## Table of density of states near the Fermi level and work function for single layers

Listed here are 6 single layers together with their density of states near the Fermi level and work function, which were obtained from PBE+D3(BJ) calculations in GPAW.

```
crystal     DOS within 0.2 eV of the Fermi level (states/eV per atom)  work function (eV)
TaMoSe4                                                         0.611                 5.4
Mn2FeO6                                                         0.542                 7.2
MoSnS4                                                          0.358                 5.9
ZrTe2                                                           0.335                 4.9
HfTiTe2Se2                                                      0.287                 4.9
As2TeC2                                                         0.249                 4.6
```

In most cases, a larger work function goes together with a higher density of states near the Fermi level. An exception is Mn2FeO6: its work function (7.2 eV) is larger than that of TaMoSe4 (5.4 eV), yet its density of states near the Fermi level, 0.542 states/eV per atom, is lower than that of TaMoSe4 (0.611 states/eV per atom).

A mean work function of 4.8 eV is found for the 3 entries that contain tellurium, while the remaining entries give 6.2 eV. Of all entries, As2TeC2 has the smallest work function at 4.6 eV, whereas Mn2FeO6 reaches 7.2 eV, the largest work function listed.